This brief covers 9 films with (001) faces. Their minimum direct gap and electron affinity, as listed in the table, were calculated with PBEsol in GPAW 26.7.0. All calculations start from geometries previously relaxed with r2SCAN.

| crystal | crystal structure | film | minimum direct gap (eV) | electron affinity (eV) |
|---|---|---|---|---|
| CaSO4(001) | Cmcm | 10.5 Å | 6.130 | 1.5 |
| SiGeO4(001) | P2/c | 4.7 Å | 3.943 | 3.6 |
| SiO2(001) | P4_12_12 | 5.3 Å | 3.736 | 4.0 |
| HfO2(001) | Pbca | 10.1 Å | 3.349 | 4.0 |
| Ag2CO3(001) | P2_1/m | 4.9 Å | 1.855 | 4.3 |
| NaReO4(001) | I4_1/a | 8.7 Å | 3.529 | 4.6 |
| AgCl(001) | rock salt | 16.6 Å | 2.099 | 4.7 |
| AgReO4(001) | I4_1/a | 5.8 Å | 1.998 | 5.3 |
| NaBiF6(001) | Fm-3m | 8.6 Å | 2.980 | 6.8 |

Of all entries, the electron affinity is largest for NaBiF6(001), at 6.8 eV, and smallest for CaSO4(001), at 1.5 eV. In general, the minimum direct gap is smaller where the electron affinity is larger, although the trend is not strict. NaBiF6(001) and Ag2CO3(001) run against this tendency. The electron affinity of NaBiF6(001) is larger (6.8 eV against 4.3 eV), yet its minimum direct gap is larger (2.980 eV against 1.855 eV).